### Computed density and volume per atom in a set of crystals with the bcc structure

The table below lists density and volume per atom for 10 crystals with the bcc structure, calculated with PET-MAD-S 1.6 in UPET.

```
crystal	density (g/cm³)	volume per atom (Å³)
Na	1.01	37.633
Ba	3.62	62.974
Ra	4.96	75.601
Zr	6.54	23.179
Sb	7.54	26.829
Mo	10.08	15.809
Ag	10.21	17.552
Ta	16.58	18.127
W	19.15	15.937
Re	20.89	14.805
```

The volume per atom ranges from 14.805 Å³ for Re to 75.601 Å³ for Ra. The data indicate that a smaller volume per atom is usually found alongside a higher density. One departure from this concerns Ra and Na. Although the density of Ra is higher, at 4.96 g/cm³ against 1.01 g/cm³, its volume per atom is larger, at 75.601 Å³ against 37.633 Å³. Density is the mean atomic mass divided by the volume per atom. With the mass in u and the volume in Å³, multiplying by 1.6605 gives the density in g/cm³.